For each of 8 crystals that contain nitrogen, the table lists the formation energy, volume per atom and density. These are computed values, obtained with MACE-MPA-0 as implemented in MACE 0.3.16.

| crystal | structure | formation energy (eV/atom) | volume per atom (Å³) | density (g/cm³) |
|---|---|---|---|---|
| ZrHfTi2N4 | C2/m | -1.744 | 10.80 | 8.10 |
| ZnAlNO | Pmc2_1 | -1.579 | 11.35 | 4.48 |
| HfTa3N4 | P4/mmm | -1.168 | 11.21 | 14.39 |
| YSc3In2N6 | Cm | -1.154 | 12.48 | 5.96 |
| NbN | P6_3/mmc | -0.997 | 10.91 | 8.13 |
| Si2SnN4 | P2_1/m | -0.648 | 12.60 | 4.35 |
| ScGaIn2N4 | P3m1 | -0.483 | 14.58 | 5.70 |
| Mn3ZnN | Pm-3m | -0.287 | 11.12 | 7.29 |

Crystals with a higher density mostly have a smaller volume per atom. One exception is HfTa3N4. Its density is higher than that of ZrHfTi2N4 (14.39 g/cm³ against 8.10 g/cm³), and still its volume per atom, at 11.21 Å³, is larger than that of ZrHfTi2N4, at 10.80 Å³.

The mean atomic mass of HfTa3N4 is 97 u, that of ZrHfTi2N4 only 53 u. This difference accounts for the higher density of HfTa3N4, despite its larger volume per atom, because density is the mean atomic mass divided by the volume per atom. The highest density in the table belongs to HfTa3N4, at 14.39 g/cm³. The lowest belongs to Si2SnN4, at 4.35 g/cm³.